Here you will find 9 crystals of space group I2_12_12_1 with their shear modulus, lattice parameter b and lattice parameter a, each value calculated using PET-MAD-S 1.6 as implemented in UPET 0.3.1.

```
crystal        shear modulus (GPa)  b (Å)   a (Å)
BeGeTeC                      54.45  4.981  4.9470
CdSnAsP                      24.82  6.078  6.0004
InAg5AuSn                    16.75  5.998  6.0015
ZnSnAsP                      35.61  5.767  5.7473
Zn3Sn2PbAs5P                 31.89  5.892  5.8873
CdPbAsP                      21.06  6.155  6.0547
Zn3Sn2PbAs2P4                35.02  5.782  5.7854
MgSiSbAs                     26.17  6.216  6.0902
CdSnBiSb                     16.88  6.701  6.5833
```

The lattice parameter a mostly follows the lattice parameter b. Crystals whose lattice parameter b is larger generally show a larger lattice parameter a. The trend does not hold for CdSnAsP compared with InAg5AuSn. Although CdSnAsP has the larger lattice parameter b, 6.078 Å against 5.998 Å, its lattice parameter a of 6.0004 Å is smaller than the 6.0015 Å of InAg5AuSn. The largest lattice parameter a in the table belongs to CdSnBiSb, at 6.5833 Å. At the other end, BeGeTeC has the smallest lattice parameter a, at 4.9470 Å.